Crystals of space group Fmmm that contain oxygen: mean nearest-neighbour distance, density and band gap

The table lists the mean nearest-neighbour distance, density and band gap of 8 crystals of space group Fmmm that contain oxygen, calculated with r2SCAN in VASP 6.6.1.

\begin{tabular}{lrrr}
\hline
crystal & mean nearest-neighbour distance (Å) & density (g/cm³) & band gap (eV) \\
\hline
HfSiO4 & 1.7162 & 3.21 & 4.793 \\
SnSiO4 & 1.7071 & 2.56 & 3.080 \\
HfSiGe2Sn4O16 & 1.9284 & 6.87 & 2.125 \\
W2S3O3 & 2.0681 & 5.65 & 0.000 \\
SiGeO4 & 1.6421 & 2.36 & 4.824 \\
LaTaN2O & 2.1479 & 9.19 & 0.998 \\
La2FeO4 & 2.1476 & 6.82 & 0.000 \\
ZrSi4GeSn2O16 & 1.8533 & 5.43 & 3.232 \\
\hline
\end{tabular}

LaTaN2O has the largest mean nearest-neighbour distance, 2.1479 Å, and SiGeO4 the smallest, 1.6421 Å. The density mostly rises with the mean nearest-neighbour distance: a larger mean nearest-neighbour distance tends to mean a higher density. Against this tendency, W2S3O3 has a larger mean nearest-neighbour distance than HfSiGe2Sn4O16 (2.0681 Å against 1.9284 Å) and yet a lower density (5.65 g/cm³ against 6.87 g/cm³). Not all of these crystals need be makeable, and calculations of this kind cannot tell. Some exist only on paper.